Crystals that contain aluminium: formation energy, estimated Vickers hardness and Debye temperature

Calculations with SevenNet-l3i5, run in SevenNet 0.13.0, provide the formation energy, estimated Vickers hardness and Debye temperature of the 7 crystals that contain aluminium listed below.

```
crystal        structure  formation energy (eV/atom)  estimated Vickers hardness (GPa)  elastic Debye temperature (K)
Al2Ga3InN6          P31m                     -0.7195                             13.48                         592.21
Al3GaSb2As2         Pmm2                     -0.2822                              3.51                         262.13
GaAlP2             P-4m2                     -0.5352                              6.14                         432.22
AlSb         zinc blende                     -0.1772                              2.46                         214.43
Al4InP5              R3m                     -0.5444                              5.78                         433.18
AlGa2As2P             Cm                     -0.4347                              4.98                         327.06
AlGaIn6N8             Cm                     -0.1760                              9.00                         417.17
```

A higher formation energy is usually accompanied by a lower Debye temperature in this table. An exception is AlGaIn6N8 compared with Al3GaSb2As2. Its formation energy is higher: -0.1760 eV/atom versus -0.2822 eV/atom. Its Debye temperature is higher: 417.17 K versus 262.13 K. For AlSb the formation energy is -0.1772 eV/atom and for AlGaIn6N8 it is -0.1760 eV/atom, nearly the same value, but the Debye temperature is 214.43 K for the former and 417.17 K for the latter.